For 9 films that contain hafnium, the table gives the surface energy, density of states near the Fermi level and work function. These are calculated values, obtained with PBEsol in GPAW 26.7.0.

```
crystal	crystal structure	film	surface energy (J/m²)	DOS within 0.2 eV of the Fermi level (states/eV per atom)	work function (eV)
HfH2(100)	I4/mmm	6.9 Å	2.11	0.336	3.25
Hf3AlN(110)	Cmcm	12.6 Å	2.47	0.745	3.50
HfC(110)	rock salt	13.0 Å	3.93	0.314	3.65
HfTiN(010)	Pmn2_1	10.3 Å	3.01	0.924	3.71
HfTaCN(11-20)	R3m	4.7 Å	3.36	0.514	3.92
ZrHfC2(010)	Pmmn	9.3 Å	1.92	0.152	4.02
Hf2SiSn(010)	P2_1/m	3.9 Å	1.66	0.879	4.34
HfNiSi2(100)	Pmn2_1	3.8 Å	1.69	0.415	4.47
ZrHfAu4(100)	C2/m	17.4 Å	1.80	0.775	5.26
```

On the whole, a larger work function goes with a lower surface energy, but not in every case. Compare HfTaCN(11-20) and HfH2(100). The work function is larger for HfTaCN(11-20) (3.92 eV against 3.25 eV), but the surface energy of HfTaCN(11-20) is higher (3.36 J/m² against 2.11 J/m²), contrary to the trend. Of all the crystals listed, HfC(110) has the highest surface energy (3.93 J/m²) and Hf2SiSn(010) the lowest (1.66 J/m²). For HfC(110) and HfTiN(010), the work function hardly differs (3.65 eV against 3.71 eV), whereas the surface energy does (3.93 J/m² against 3.01 J/m²).